**Computed elastic constant C44, mean nearest-neighbour distance and longitudinal speed of sound for crystals of space group P3m1**

I ran PET-OMAD-S calculations in UPET 0.3.1 for 9 crystals of space group P3m1, and the table below gives the elastic constant C44, mean nearest-neighbour distance and longitudinal speed of sound that came out of them. The mean atomic mass is listed only for reference, since it follows from the formula rather than from the calculations.

| crystal | C44 (GPa) | mean atomic mass (u) | mean nearest-neighbour distance (Å) | longitudinal speed of sound (km/s) |
|---|---|---|---|---|
| Zn2CdTe3 | 17.1 | 104.3 | 2.659 | 3.51 |
| In3Sb2As | 18.0 | 110.5 | 2.728 | 3.57 |
| MgHgS2 | 12.6 | 72.3 | 2.475 | 3.91 |
| CaGaSnH | 27.5 | 57.4 | 2.146 | 4.03 |
| AlIn2SbAs2 | 22.1 | 88.0 | 2.583 | 4.03 |
| GaBSbP | 46.9 | 58.3 | 2.140 | 5.64 |
| ZrSi3Ge3C | 31.3 | 50.7 | 2.229 | 5.83 |
| HfMoCN | 130.7 | 75.1 | 2.176 | 6.49 |
| Ti5NbAl2C4 | 119.8 | 36.2 | 2.227 | 8.02 |

The highest elastic constant C44 belongs to HfMoCN and the lowest elastic constant C44 belongs to MgHgS2, with values of 130.7 GPa and 12.6 GPa. The longitudinal speed of sound and the elastic constant C44 broadly go together here, so that a higher longitudinal speed of sound usually comes with a higher elastic constant C44. Not every pair fits, though. MgHgS2 has a longitudinal speed of sound of 3.91 km/s and Zn2CdTe3 one of 3.51 km/s, so MgHgS2 is the one with the higher longitudinal speed of sound, and still its elastic constant C44 of 12.6 GPa is lower than the 17.1 GPa of Zn2CdTe3. The 3 crystals that contain carbon have a mean elastic constant C44 of 93.9 GPa, while the others average 24.0 GPa. Whether all of these crystals can be made is not something these calculations can tell, and some of them exist only on paper so far.